Table 1 gives calculated values of minimum direct gaps for 10 crystals that contain oxygen. The calculations used PBE0 and were run in Quantum ESPRESSO 7.5. The atomic positions and cell shapes had been optimised with PBEsol in advance. Unlike the other columns, the mean atomic mass comes from the formula alone.

| crystal | structure | minimum direct gap (eV) | mean atomic mass (u) |
|---|---|---|---|
| TaNb2VO10 | Cm | 3.079 | 41.3 |
| Ta2O5 | Cmmm | 4.390 | 63.1 |
| YAuO2 | P6_3/mmc | 4.437 | 79.5 |
| SrTiO3 | cubic perovskite | 4.452 | 36.7 |
| TiO2 | I4_1/amd | 4.790 | 26.6 |
| TiO2 | Pbcn | 5.031 | 26.6 |
| ZrO2 | fluorite | 6.210 | 41.1 |
| NaReO4 | I4_1/amd | 6.244 | 45.5 |
| Si2N2O | Cmc2_1 | 7.280 | 20.0 |
| SiO2 | rutile | 8.226 | 20.0 |

Where the mean atomic mass is higher, the minimum direct gap is usually smaller. NaReO4 runs against this tendency when compared with SrTiO3. Its mean atomic mass is higher, with 45.5 u as opposed to 36.7 u. Its minimum direct gap, however, is larger, with 6.244 eV as opposed to 4.452 eV. The tendency also fails for YAuO2 and TaNb2VO10. Of the two, YAuO2 has the higher mean atomic mass, at 79.5 u, while TaNb2VO10 has 41.3 u. The minimum direct gap of YAuO2, at 4.437 eV, is larger than that of TaNb2VO10, at 3.079 eV. With 41.3 u and 41.1 u, the mean atomic masses of TaNb2VO10 and ZrO2 are close. Their minimum direct gaps of 3.079 eV and 6.210 eV are not.